**Calculated Poisson's ratio and Fermi velocity for crystals that contain gallium**

Using VASP with PBE, the Poisson's ratio and Fermi velocity were calculated for 8 crystals that contain gallium, and the results are collected in the table below.

```
crystal                Poisson's ratio  mean Fermi velocity (×10⁵ m/s)
Ti2AlGa (Cmmm)                  0.2462                           3.209
YGa3 (Cu3Au type)               0.2627                           7.626
Hf2AlGa (Cmmm)                  0.2759                           4.457
LiGa2Ni (Heusler)               0.2800                           8.976
LiGa2Ru (Heusler)               0.3344                           6.907
LiGa2Pd (Heusler)               0.3526                          10.049
GaAs (rock salt)                0.3611                           9.314
GaCuSi (half-Heusler)           0.4205                           8.994
```

- Among these crystals, the Poisson's ratio is highest for GaCuSi (0.4205) and lowest for Ti2AlGa (0.2462).
- The Poisson's ratio and the Fermi velocity seem to follow each other: in most cases, a crystal with a higher Poisson's ratio also has a higher Fermi velocity.
- An exception is GaCuSi: its Poisson's ratio is higher than that of LiGa2Pd (0.4205 against 0.3526), yet its Fermi velocity is lower (8.994 ×10⁵ m/s against 10.049 ×10⁵ m/s).
- The Fermi velocity of Hf2AlGa is 4.457 ×10⁵ m/s and that of LiGa2Ni is 8.976 ×10⁵ m/s, a clear difference, even though their Poisson's ratio is nearly the same (0.2759 and 0.2800).